**Table of lattice parameter c and bulk modulus for crystals of space group Pmma that contain nitrogen**

The table lists the lattice parameter c and bulk modulus of 6 crystals of space group Pmma that contain nitrogen, all calculated with MACE-MPA-0 in MACE.

| crystal | c (Å) | bulk modulus (GPa) |
|---|---|---|
| LaGeNO2 | 5.5767 | 164.60 |
| AlMoN2 | 5.3307 | 311.84 |
| AlHgNO | 6.3914 | 86.44 |
| Mn2Fe2N | 5.2918 | 155.36 |
| NbVN2 | 5.0971 | 290.33 |
| NbMoN2 | 5.0353 | 377.20 |

AlHgNO has the largest lattice parameter c in the table, 6.3914 Å, and NbMoN2 has the smallest lattice parameter c, 5.0353 Å. The lattice parameter c and the bulk modulus mostly move in opposite directions in this table. Compare LaGeNO2 and Mn2Fe2N. The lattice parameter c of LaGeNO2 is larger, 5.5767 Å against 5.2918 Å, but its bulk modulus is higher: 164.60 GPa against 155.36 GPa. Compare AlMoN2 and Mn2Fe2N. Their lattice parameter c nearly matches (5.3307 Å, 5.2918 Å), while the bulk modulus clearly differs (311.84 GPa, 155.36 GPa).